## Table of maximum atomic spin moment and band gap on the k-point mesh: crystals that contain lithium

For 7 crystals that contain lithium, the maximum atomic spin moment and band gap on the k-point mesh given here were computed at the r2SCAN level using VASP. The geometries were taken from an earlier relaxation performed with PBE+U. A gap below 0.1 eV counts as zero.

```
crystal,max. spin moment of an atom (μB),gap on the k-point mesh (eV)
Li2FeSi2O6 (C2/c),3.61,0.94
LiCr2AgO4 (P6_3/mmc),2.92,1.83
LiCoPbF6 (P321),3.22,0.85
Li2Cr3OsO8 (R3m),2.89,0.97
Rb2Li3CoO4 (Ibam),2.88,0.72
LiMnInF6 (P321),4.64,2.38
Li2VTl3F9 (Pmc2_1),0.97,0.82
```

A larger band gap on the k-point mesh usually goes with a larger maximum atomic spin moment in this table. A case that does not fit is the comparison of LiCr2AgO4 (band gap on the k-point mesh 1.83 eV, maximum atomic spin moment 2.92 μB) with Li2FeSi2O6 (band gap on the k-point mesh 0.94 eV, maximum atomic spin moment 3.61 μB), where the larger band gap on the k-point mesh is accompanied by a smaller maximum atomic spin moment. The largest maximum atomic spin moment in the table belongs to LiMnInF6 (4.64 μB), and the smallest to Li2VTl3F9 (0.97 μB).